Density, refractive index at 589 nm and formation energy across crystals of four elements

Computed with SCAN (VASP): density, refractive index at 589 nm and formation energy for 11 crystals of four elements.

<table>
<tr><th>crystal</th><th>density (g/cm³)</th><th>refractive index at 589 nm</th><th>formation energy (eV/atom)</th></tr>
<tr><td>BaHfP2O8 (P-3m1)</td><td>4.71</td><td>1.7</td><td>-3.20</td></tr>
<tr><td>BaTa2Bi2O9 (I4/mmm)</td><td>9.24</td><td>2.5</td><td>-2.55</td></tr>
<tr><td>SrCaSn2O6 (P4/mmm)</td><td>5.82</td><td>2.0</td><td>-2.45</td></tr>
<tr><td>BaHfAs2O8 (P-3m1)</td><td>5.11</td><td>1.8</td><td>-2.45</td></tr>
<tr><td>ScTaSn2O6 (Fm-3m)</td><td>7.02</td><td>3.0</td><td>-2.43</td></tr>
<tr><td>BaHfSb2O8 (P-3m1)</td><td>5.39</td><td>1.9</td><td>-2.27</td></tr>
<tr><td>Ta2PbBi2O9 (I4/mmm)</td><td>10.00</td><td>2.6</td><td>-2.23</td></tr>
<tr><td>LaTaSn2O6 (Fm-3m)</td><td>6.87</td><td>3.0</td><td>-2.23</td></tr>
<tr><td>BaHfN2O8 (P-3m1)</td><td>4.93</td><td>1.8</td><td>-1.44</td></tr>
<tr><td>Zr2HfTiN2 (Amm2)</td><td>8.13</td><td>3.2</td><td>-1.41</td></tr>
<tr><td>Zr2TiTaN2 (Amm2)</td><td>8.46</td><td>3.3</td><td>-1.30</td></tr>
</table>

Zr2TiTaN2 tops the table in refractive index at 589 nm with 3.3, while BaHfP2O8 sits at the bottom with 1.7. Crystals with a higher refractive index at 589 nm mostly have a higher density too. Zr2HfTiN2 and Ta2PbBi2O9 go against this: Zr2HfTiN2 has the higher refractive index at 589 nm (3.2 vs 2.6), yet its density is lower (8.13 g/cm³ vs 10.00 g/cm³). ScTaSn2O6 is likewise an exception. Compared with BaTa2Bi2O9, it has the higher refractive index at 589 nm (3.0 against 2.5), while its density (7.02 g/cm³) is lower than that of BaTa2Bi2O9 (9.24 g/cm³).